## Crystals that contain yttrium: formation energy and transverse speed of sound

Calculated values (PBEsol, GPAW) of the formation energy and transverse speed of sound are tabulated for 8 crystals that contain yttrium.

\begin{tabular}{lrr}
\hline
crystal & formation energy (eV/atom) & transverse speed of sound (km/s) \\
\hline
YAl3 (Cu3Au type) & -0.45 & 4.18 \\
LuYP2O8 (I-4m2) & -3.06 & 3.55 \\
Lu2YScO6 (R3) & -3.52 & 3.28 \\
YSe (rock salt) & -1.87 & 2.40 \\
YPS4 (I-4) & -0.94 & 2.32 \\
Y4P2Se3 (P-6m2) & -1.39 & 2.02 \\
Y2Se3 (P-3m1) & -1.78 & 1.66 \\
YSe (zinc blende) & -1.37 & 1.22 \\
\hline
\end{tabular}

The transverse speed of sound ranges from 1.22 km/s for YSe (zinc blende) to 4.18 km/s for YAl3. Sorting by the formation energy gives no clear ordering of the transverse speed of sound. Mean transverse speed of sound: 1.82 km/s for the 4 crystals that contain selenium, 3.33 km/s for all others.